For 9 films that contain cadmium we calculated the minimum direct gap, ionisation energy and electron affinity with AM05, using SIESTA. The results are collected in the table below. The structures used here were first relaxed with PBEsol. The tabulated values were then calculated on those fixed structures.

```
crystal             crystal structure   film  minimum direct gap (eV)  ionisation energy (eV)  electron affinity (eV)
SrCaCd4Sb4(010)                  C2/m  4.7 Å                    1.584                     4.4                     2.9
Cd2Hg2Te3Se(11-20)               P3m1  4.5 Å                    2.154                     5.4                     3.2
ZnCdSe2(11-20)                    R3m  4.1 Å                    2.495                     5.8                     3.4
CdHg2Te3(010)                    Imm2  6.9 Å                    1.393                     5.0                     3.6
CdSiCS(11-20)                    P3m1  6.7 Å                    1.252                     4.6                     3.6
Zn2CdSeS2(100)                   Imm2  7.9 Å                    2.192                     5.9                     3.7
Cd3Te2Se(100)                   I-4m2  9.0 Å                    1.528                     5.2                     3.7
CdAs2O6(11-20)                  P-31m  4.9 Å                    2.250                     7.4                     5.2
CdSnO3(11-20)                     R-3  8.2 Å                    1.234                     6.8                     5.5
```

In most rows, a higher ionisation energy is paired with a larger electron affinity. Treat this as a tendency, not a rule. When Cd2Hg2Te3Se(11-20) and CdSiCS(11-20) are compared, the tendency is reversed: Cd2Hg2Te3Se(11-20) has the higher ionisation energy, 5.4 eV against 4.6 eV, yet its electron affinity is smaller, 3.2 eV against 3.6 eV.